The following table reports calculated values of the effective hole mass and minimum direct gap for 12 crystals that contain aluminium, obtained at the r2SCAN level in VASP. The structures had been optimised beforehand with LDA, a different method from that of the present calculations. The mean atomic mass given in the table is not a calculated result but follows directly from the chemical formula.

| crystal | structure | hole mass (mₑ) | minimum direct gap (eV) | mean atomic mass (u) |
|---|---|---|---|---|
| TaMnAlCo | F-43m | 0.7 | 0.55 | 80 |
| AlGaSbAs | P3m1 | 0.2 | 0.83 | 73 |
| YScAl2N4 | P2/m | 0.5 | 1.08 | 30 |
| AlGa5AsP5 | Cm | 0.3 | 1.26 | 50 |
| AlIn3B2N6 | P31m | 0.5 | 1.27 | 40 |
| YScAlN3 | Imm2 | 0.4 | 1.48 | 34 |
| AlGa4As3P2 | R3m | 0.2 | 1.48 | 59 |
| LuScAlN3 | Imm2 | 0.4 | 1.55 | 48 |
| NbAlPb2O6 | Pmm2 | 0.5 | 1.67 | 63 |
| Sc2AlGaO6 | P-6m2 | 1.1 | 4.22 | 28 |
| ScAlO3 | R3c | 1.1 | 5.55 | 24 |
| Al2O3 | C2/m | 3.8 | 5.96 | 20 |

The largest minimum direct gap in the set belongs to Al2O3 (5.96 eV), and the smallest to TaMnAlCo (0.55 eV). In most of these crystals a higher mean atomic mass is matched by a smaller minimum direct gap, although this holds as a tendency rather than a rule. One departure from the trend concerns NbAlPb2O6 and YScAl2N4. Although the mean atomic mass of NbAlPb2O6 is higher, at 63 u compared with 30 u, its minimum direct gap is larger, 1.67 eV against 1.08 eV.